### Calculated formation energy, density and mean nearest-neighbour distance of crystals of space group Cm

Please find below the formation energy, density and mean nearest-neighbour distance of 18 crystals of space group Cm, which I calculated with PET-OMat-S in UPET.

| crystal | formation energy (eV/atom) | density (g/cm³) | mean nearest-neighbour distance (Å) |
|---|---|---|---|
| YSc3AlN5 | -1.674 | 4.567 | 2.18 |
| Sc2AlGaN4 | -1.233 | 4.833 | 2.12 |
| SrCa3LiGaAs4 | -0.996 | 3.816 | 2.71 |
| Mg2ZnHgS4 | -0.930 | 3.951 | 2.43 |
| Mg4Pb4SeS7 | -0.887 | 4.528 | 2.58 |
| Ti3TaSi8 | -0.501 | 5.222 | 2.50 |
| ZnCdSn2PbSe5 | -0.457 | 6.363 | 2.75 |
| Y2In3BN6 | -0.452 | 5.718 | 2.00 |
| SnSeS | -0.360 | 4.882 | 2.65 |
| AlGaIn2P4 | -0.355 | 3.975 | 2.43 |
| AlGaInAs3 | -0.339 | 4.737 | 2.51 |
| Al3InB2P6 | -0.292 | 3.065 | 2.17 |
| AlGaIn4N6 | -0.265 | 6.202 | 2.05 |
| Ga5In2Sb5P2 | -0.144 | 5.149 | 2.58 |
| TaNb3Bi2As2 | -0.111 | 10.367 | 2.69 |
| SbAs3Te5Se | -0.049 | 5.568 | 2.84 |
| Ag2As2Se3S3 | 0.012 | 4.519 | 2.40 |
| Si3GeSn | 0.090 | 3.850 | 2.44 |

The density does not follow the mean nearest-neighbour distance in any clear way here.